This table contains 10 crystals that contain carbon. Their band gaps were computed with PBE+D3(BJ) in GPAW 26.7.0. Before the present calculations, all structures had been relaxed using PBE. The column of mean atomic mass is taken from the formulae and does not depend on the calculations.

```
crystal,structure,mean atomic mass (u),band gap (eV)
SiSnC2,P6_3mc,42.70,1.1
Sn2CO6,C222,38.38,1.6
GeC,wurtzite,42.32,2.4
LiBC,P6_3/mmc,9.92,0.9
SiC,P3m1,20.05,1.8
Si3GeSnC3,Pmm2,38.95,0.0
Si2GeC,P3m1,35.20,0.0
Ga7CCl12,R-3,46.27,0.0
RbC8,P6/mmm,20.17,0.0
LiAlC,P6_3/mmc,15.31,1.9
```

Although the mean atomic mass is almost equal for Sn2CO6 (38.38 u) and Si3GeSnC3 (38.95 u), the band gap differs markedly, being 1.6 eV and 0.0 eV respectively. In the present data, the mean atomic mass and the band gap are not related in any evident way.